Computed outward shift of the neighbours, maximum shift of a host atom and defect formation energy in tellurium vacancies

The table lists the outward shift of the neighbours, maximum shift of a host atom and defect formation energy of 12 tellurium vacancies, calculated with PET-OMat-S in UPET 0.3.1.

| crystal | crystal structure | defect | mean outward shift of neighbours (Å) | max. shift of a host atom (Å) | defect formation energy (eV) |
|---|---|---|---|---|---|
| AlCd2AgTe4 | Pmm2 | Te vacancy (next to 2 Al and 2 Cd), cell of 31 atoms | -0.165 | 0.995 | 3.1 |
| MgCdTe2 | R3m | Te vacancy (next to 3 Cd and 1 Mg), cell of 27 atoms | -0.327 | 0.696 | 2.8 |
| HfTe2 | – | Te vacancy, sheet, cell of 35 atoms | 0.439 | 0.447 | 0.8 |
| Te | P3_121 | Te vacancy, cell of 26 atoms | -0.062 | 0.338 | 0.7 |
| GaInTeSe | – | Te vacancy, sheet, cell of 35 atoms | -0.356 | 0.454 | 1.1 |
| GeBi2Te4 | – | Te vacancy (next to 3 Bi), sheet, cell of 27 atoms | -0.106 | 0.150 | 1.3 |
| Mg2Zn3Te4Se | R3m | Te vacancy (site 4 of 4), cell of 29 atoms | -0.272 | 0.475 | 3.1 |
| BaTe | CsCl type | Te vacancy, cell of 31 atoms | 0.163 | 0.259 | -0.1 |
| Zn2BeTeSe2 | P3m1 | Te vacancy, cell of 23 atoms | -0.132 | 1.557 | 3.5 |
| Mg3MnTe4 | P-4m2 | Te vacancy (next to 4 Mg), cell of 31 atoms | -0.255 | 0.686 | 3.6 |
| CdTe | wurtzite | Te vacancy, cell of 35 atoms | -0.313 | 0.817 | 1.7 |
| ScBiSb2Te6 | – | Te vacancy (site 2 of 6), sheet, cell of 19 atoms | -0.113 | 0.249 | 1.5 |

As a rule, the crystals with the higher defect formation energy are also those whose maximum shift of a host atom is larger. One counterexample is the Te vacancy in GeBi2Te4, whose defect formation energy of 1.3 eV is higher than that of the Te vacancy in Te (0.7 eV), although its maximum shift of a host atom, 0.150 Å, is smaller than the 0.338 Å of the Te vacancy in Te. The same holds for the Te vacancy in ScBiSb2Te6 and the Te vacancy in HfTe2: although the Te vacancy in ScBiSb2Te6 has a higher defect formation energy, 1.5 eV compared with 0.8 eV, its maximum shift of a host atom (0.249 Å) is smaller than that of the Te vacancy in HfTe2 (0.447 Å). These are neutral defects, and the stated energies correspond to exchanging atoms with the pure elements.